For 12 crystals that contain vanadium, this entry gives Fermi velocity and density of states near the Fermi level as obtained from PBEsol calculations in Quantum ESPRESSO. All structures were first relaxed with PBE.

| crystal | structure | mean Fermi velocity (×10⁵ m/s) | DOS within 0.2 eV of the Fermi level (states/eV per atom) |
|---|---|---|---|
| V2CN | P4/mmm | 4.55 | 0.668 |
| VSi | Amm2 | 4.42 | 0.558 |
| VMoN2 | P-6m2 | 4.17 | 0.484 |
| HfVSi2 | Pmmm | 3.82 | 0.733 |
| Ta3V | Cmmm | 3.75 | 1.474 |
| HfVN2 | P4/mmm | 3.73 | 0.738 |
| ZrVSi2 | Pmmm | 3.65 | 0.778 |
| TaVSiC | R3m | 3.41 | 0.902 |
| TaVC | P3m1 | 2.56 | 0.392 |
| TiVC | P3m1 | 2.09 | 1.150 |
| VFeCoGe | F-43m | 1.87 | 0.532 |
| VPtSi | half-Heusler | 1.62 | 0.820 |

Ta3V shows the highest density of states near the Fermi level in the table (1.474 states/eV per atom), while TaVC shows the lowest (0.392 states/eV per atom). In this set, the Fermi velocity does not follow the density of states near the Fermi level in any recognizable way.